# Computed mean nearest-neighbour distance, surface energy and work function for films that contain niobium

We report here the mean nearest-neighbour distance, surface energy and work function of 12 films that contain niobium, each calculated with PBE in Quantum ESPRESSO 7.5.

```
crystal,crystal structure,film,mean nearest-neighbour distance (Å),surface energy (J/m²),work function (eV)
Zr2TiNbN4(010),C2/m,7.9 Å,2.0975,2.485,3.06
NbMo(100),Cmmm,9.7 Å,2.7042,3.075,3.75
Hf3NbN4(100),C2/m,15.5 Å,2.1844,2.520,4.07
TiNbCN(11-20),R3m,7.7 Å,2.0749,2.857,3.52
NbW2Si6(100),C2/m,11.9 Å,2.5268,2.400,4.83
TaNbN2(10-10),P-3m1,10.1 Å,2.1055,1.552,3.30
NbW2(010),Fmmm,11.4 Å,2.7404,2.929,4.64
NbMoCN(11-20),P6_3mc,4.4 Å,2.0690,2.864,3.85
TaNbC2(11-20),R-3m,7.9 Å,2.1530,3.209,3.91
TaNbP2(010),Cm,5.0 Å,2.4593,2.703,4.60
NbAl2Ni(100),I-4m2,3.8 Å,2.5381,1.723,3.94
ZrNb3C4(11-20),R-3m,8.0 Å,2.1589,3.043,3.59
```

There is a clear tendency for the work function to be larger in crystals whose mean nearest-neighbour distance is larger. For NbMo(100) and Hf3NbN4(100), the trend does not hold: the mean nearest-neighbour distance is 2.7042 Å for NbMo(100) and 2.1844 Å for Hf3NbN4(100), whereas the work function is 3.75 eV and 4.07 eV, respectively, so the work function of NbMo(100) is smaller. Of all entries, NbW2Si6(100) has the largest work function (4.83 eV) and Zr2TiNbN4(010) the smallest (3.06 eV).